Calculated values of the surface energy, electron affinity and band gap are reported for 10 films that contain oxygen. All calculations were performed with VASP at the r2SCAN level.

```
crystal        crystal structure    film  surface energy (J/m²)  electron affinity (eV)  band gap (eV)
KSbO3(10-11)                 R-3   9.1 Å                   0.75                   1.786          3.125
KClO3(010)                P2_1/m  14.0 Å                   0.24                   1.265          5.724
ThAgPO(100)               P4/nmm   7.9 Å                   1.46                   3.011          0.288
MgZnO2(11-20)              P-6m2   3.5 Å                   1.21                   2.987          1.954
ZrSO(100)                 P4/nmm  10.7 Å                   0.97                   4.288          1.882
CaAl2O4(010)              P2_1/m   5.7 Å                   1.15                   1.201          4.372
PbO2(110)                 rutile  10.6 Å                   0.85                   7.244          0.218
CdO(001)               rock salt  16.5 Å                   0.76                   4.839          0.162
NiAsO4(110)               I4_1md  13.2 Å                   0.79                   7.457          0.150
MgO(11-20)              wurtzite   5.0 Å                   1.60                   2.221          3.375
```

A clear connection between band gap and surface energy cannot be established from these data. With 1.60 J/m², the surface energy of MgO(11-20) is the highest in the set. The lowest surface energy, 0.24 J/m², is calculated for KClO3(010).